A table of band gap and mean nearest-neighbour distance for crystals that contain calcium

Below you will find 13 crystals that contain calcium, together with their band gap and mean nearest-neighbour distance. These numbers were calculated using Quantum ESPRESSO and PBE. Unlike the other columns, the mean atomic mass is simply worked out from the formula of each crystal.

| crystal | structure | band gap (eV) | mean atomic mass (u) | mean nearest-neighbour distance (Å) |
|---|---|---|---|---|
| Ca3MgF8 | Immm | 6.64 | 24.7 | 2.1281 |
| CaSO4 | F-43m | 4.96 | 22.7 | 1.6081 |
| CaZnF4 | I4_1/amd | 4.43 | 30.2 | 2.2627 |
| CsCaIBr2 | Pmma | 3.84 | 91.9 | 3.1365 |
| CaZn3S4 | Amm2 | 1.99 | 45.6 | 2.3886 |
| CaMgPI | R3m | 1.89 | 55.6 | 2.8259 |
| Ca2Pt3O8 | R-3m | 1.01 | 61.0 | 2.0892 |
| Ca2HgB2O6 | R-3m | 1.00 | 36.2 | 1.6768 |
| Ca2Hg3Sn | R-3m | 0.00 | 133.4 | 3.1732 |
| Ba7CaPb8O24 | Pm-3m | 0.00 | 76.1 | 2.3419 |
| Ca2LiInO4 | P4/mmm | 0.00 | 33.2 | 2.1493 |
| CaCdSn2 | P4/mmm | 0.00 | 97.5 | 3.2972 |
| CaTl3 | Cu3Au type | 0.00 | 163.3 | 3.4514 |

The largest mean nearest-neighbour distance in this table is that of CaTl3, 3.4514 Å, while the smallest is that of CaSO4, 1.6081 Å. Broadly speaking, where the mean nearest-neighbour distance is larger, the mean atomic mass is higher as well. Compared with Ca2Pt3O8, CaZnF4 has the larger mean nearest-neighbour distance (2.2627 Å against 2.0892 Å), yet its mean atomic mass of 30.2 u is lower than the 61.0 u of Ca2Pt3O8.